## Calculated formation energy and density of states near the Fermi level of crystals that contain ruthenium

I calculated the formation energy and density of states near the Fermi level of 14 crystals that contain ruthenium with PBEsol, using VASP, and put the results in the table below.

```
crystal      structure  formation energy (eV/atom)  DOS within 0.2 eV of the Fermi level (states/eV per atom)
CoNiRuGe6         Imm2                      -0.183                                                      0.440
Ga4Ru3            C2/m                      -0.038                                                      0.749
AlCuRu2         Pmn2_1                      -0.087                                                      0.935
Al5Cu3Ru2         C2/m                      -0.451                                                      0.378
TiTaAlRu          Pmmm                      -0.359                                                      0.864
Hf3Ru3BiAs2         P3                      -0.560                                                      0.476
TiRuS4            Cmmm                      -0.735                                                      0.618
CoRuMo4           R-3m                       0.712                                                      1.398
Pd3PtRu2Si3       Amm2                      -0.558                                                      0.547
Ru4N3           I4/mmm                       0.494                                                      0.997
Pd2Pt3RuSi3       Amm2                      -0.653                                                      0.450
Ga2Ru           P4/mmm                      -0.306                                                      0.358
Al3NiRu           I4mm                      -0.612                                                      0.310
CuRu2           I4/mcm                       0.453                                                      1.092
```

I get the highest formation energy for CoRuMo4, 0.712 eV/atom, and the lowest formation energy for TiRuS4, -0.735 eV/atom. The formation energy and the density of states near the Fermi level follow each other fairly well: a higher formation energy mostly means a higher density of states near the Fermi level, with some exceptions.

One case that doesn't fit is Ga2Ru compared with TiRuS4. The formation energy of Ga2Ru is -0.306 eV/atom and that of TiRuS4 is -0.735 eV/atom, but the density of states near the Fermi level of Ga2Ru (0.358 states/eV per atom) is lower than the 0.618 states/eV per atom of TiRuS4. Another exception is CoNiRuGe6: its formation energy is higher than that of Pd3PtRu2Si3 (-0.183 eV/atom against -0.558 eV/atom), yet its density of states near the Fermi level is lower (0.440 states/eV per atom against 0.547 states/eV per atom).